The table below lists the mean nearest-neighbour distance and density of states near the Fermi level of 17 films with (001) faces, all calculated at the PBEsol level with VASP 6.6.1.

```
crystal,crystal structure,film,mean nearest-neighbour distance (Å),DOS within 0.2 eV of the Fermi level (states/eV per atom)
ErP(001),rock salt,5.6 Å,2.78,3.190
Zr2Hf3C5(001),–,"12 Å, Zr at the surface",2.27,0.158
NbPt2(001),Immm,16.9 Å,2.77,0.775
Ni2PdSb4(001),C2/m,10.6 Å,2.55,0.566
ZrPt(001),Cmcm,12.8 Å,2.71,0.717
Ni3Se4(001),C2/m,5.3 Å,2.21,0.827
Ir(001),–,"10 Å, Ir at the surface",2.65,1.016
Pt(001),fcc,7.8 Å,2.73,1.734
GdP(001),rock salt,8.5 Å,2.79,0.092
Ti2N(001),I4_1/amd,8.8 Å,2.04,0.566
Hf2Nb3C5(001),–,"11 Å, Hf at the surface",2.20,0.308
Nb(001),bcc,19.6 Å,2.79,1.294
CdO(001),rock salt,11.8 Å,2.35,0.191
CaSi(001),Cmcm,5.8 Å,2.72,1.089
Fe(001),bcc,8.4 Å,2.41,1.421
Ag(001),fcc,18.2 Å,2.85,0.263
WMo2(001),–,"13 Å, Mo at the surface",2.67,0.768
```

No evident connection between the density of states near the Fermi level and the mean nearest-neighbour distance emerges from these values. The extremes of density of states near the Fermi level are found in ErP(001) (3.190 states/eV per atom) and GdP(001) (0.092 states/eV per atom).